# Films with (001) faces: density of states near the Fermi level and surface energy

What we had here were 16 films with (001) faces, and for each of them we calculated the density of states near the Fermi level and surface energy with PBEsol, using VASP.

\begin{tabular}{lrrrr}
\hline
crystal & crystal structure & film & DOS within 0.2 eV of the Fermi level (states/eV per atom) & surface energy (J/m²) \\
\hline
WMo2(001) & I4/mmm & 4.7 Å & 2.0 & 3.794 \\
RhRu2(001) & Cmcm & 4.3 Å & 1.4 & 2.786 \\
Co5Ni(001) & P2/m & 6.0 Å & 1.4 & 2.608 \\
Co3Ni2Pt(001) & I4\_1/amd & 15.8 Å & 1.2 & 2.836 \\
Fe4Co(001) & I4/mmm & 7.0 Å & 1.2 & 3.027 \\
CrFe2(001) & Fmmm & 11.8 Å & 1.1 & 2.939 \\
NiRuMo(001) & C2/m & 18.0 Å & 1.1 & 3.253 \\
Ta3Si2Ge4(001) & C2 & 6.7 Å & 0.9 & 2.288 \\
Al4Cu(001) & I4/m & 3.9 Å & 0.8 & 1.111 \\
VW2(001) & Fmmm & 13.0 Å & 0.7 & 3.292 \\
WSiGe(001) & C2/m & 6.0 Å & 0.6 & 1.688 \\
Al2GaAs3(001) & Immm & 5.6 Å & 0.6 & 1.071 \\
PdSe2(001) & Pa-3 & 12.5 Å & 0.5 & 0.355 \\
CoPdSi2(001) & P2\_1 & 13.8 Å & 0.4 & 1.474 \\
Zr3CN2(001) & Immm & 9.8 Å & 0.4 & 2.682 \\
Mg2ZnSi2(001) & P2/c & 16.7 Å & 0.2 & 0.837 \\
\hline
\end{tabular}

There was a rough trend: a higher surface energy tended to come with a higher density of states near the Fermi level. An exception we marked was VW2(001). Its surface energy of 3.292 J/m² was higher than the 2.608 J/m² of Co5Ni(001), but its density of states near the Fermi level of 0.7 states/eV per atom came out lower than the 1.4 states/eV per atom of Co5Ni(001).